**Maximum shift of a host atom, defect formation energy and outward shift of the neighbours of antimony vacancies in crystals that contain antimony**

The following table holds 20 antimony vacancies in crystals that contain antimony. For each of them the maximum shift of a host atom, defect formation energy and outward shift of the neighbours were calculated with MACE-MPA-0, and the program used was MACE.

| crystal | crystal structure | defect | max. shift of a host atom (Å) | defect formation energy (eV) | mean outward shift of neighbours (Å) |
|---|---|---|---|---|---|
| Ga2InSbP2 | P3m1 | Sb vacancy, cell of 23 atoms | 0.6 | 0.0 | -0.336 |
| GeSb2Te3Se | – | Sb vacancy (next to 3 Se and 3 Te), sheet, cell of 27 atoms | 0.3 | 0.6 | 0.039 |
| GeSb2Te3S | – | Sb vacancy (site 1 of 2), sheet, cell of 27 atoms | 0.5 | 0.7 | 0.073 |
| GeBiSbTe4 | – | Sb vacancy, sheet, cell of 27 atoms | 0.5 | 0.8 | -0.066 |
| La4Sb3 | I-43d | Sb vacancy, cell of 27 atoms | 0.1 | 0.8 | 0.042 |
| Sb2Te2Se | – | Sb vacancy (next to 6 Te), sheet, cell of 34 atoms | 0.3 | 1.0 | -0.093 |
| SnBiSbS4 | – | Sb vacancy, sheet, cell of 27 atoms | 0.3 | 1.0 | 0.140 |
| SbAs | R3m | Sb vacancy, cell of 31 atoms | 0.3 | 1.1 | 0.246 |
| In3SbP2 | I-4m2 | Sb vacancy, cell of 29 atoms | 0.6 | 1.1 | -0.543 |
| Cu4SbAs | P4mm | Sb vacancy, cell of 23 atoms | 0.1 | 1.3 | -0.047 |
| Ga2InBi2Sb | P3m1 | Sb vacancy, cell of 23 atoms | 1.4 | 1.4 | -0.661 |
| PdPtBiSb | P3m1 | Sb vacancy, cell of 35 atoms | 0.3 | 1.6 | 0.189 |
| In3Sb2P | P3m1 | Sb vacancy (site 1 of 2), cell of 23 atoms | 1.2 | 1.7 | -0.568 |
| Ga4Sb2AsP | Cm | Sb vacancy (site 2 of 2), cell of 31 atoms | 0.7 | 1.7 | -0.545 |
| Al5Sb2P3 | R3m | Sb vacancy (site 1 of 2), cell of 39 atoms | 0.6 | 2.1 | -0.336 |
| Al3In3Sb5As | Pmm2 | Sb vacancy (site 1 of 5), cell of 23 atoms | 0.8 | 2.2 | -0.285 |
| GaSb | zinc blende | Sb vacancy, cell of 31 atoms | 0.6 | 2.4 | -0.637 |
| Al3InSb4 | Pmm2 | Sb vacancy (next to 4 Al), cell of 31 atoms | 0.7 | 3.1 | -0.655 |
| Sr2SbCl | P3m1 | Sb vacancy, cell of 35 atoms | 0.2 | 3.3 | -0.017 |
| TaFeSb | I-4m2 | Sb vacancy, −0.5% biaxial strain in the (001) plane, cell of 23 atoms | 0.1 | 4.0 | 0.036 |

In most of the table, the maximum shift of a host atom falls as the outward shift of the neighbours rises, so that a larger outward shift of the neighbours tends to come with a smaller maximum shift of a host atom. One exception: the Sb vacancy in GeSb2Te3S has a larger outward shift of the neighbours than the Sb vacancy in Cu4SbAs (0.073 Å against -0.047 Å), while its maximum shift of a host atom is larger (0.5 Å against 0.1 Å). A further exception is found for the Sb vacancy in SbAs and the Sb vacancy in TaFeSb. The outward shift of the neighbours of the Sb vacancy in SbAs is larger (0.246 Å against 0.036 Å), but its maximum shift of a host atom of 0.3 Å is larger than the 0.1 Å of the Sb vacancy in TaFeSb. Defect energies are for atoms exchanged with the pure elements, and the defects are neutral.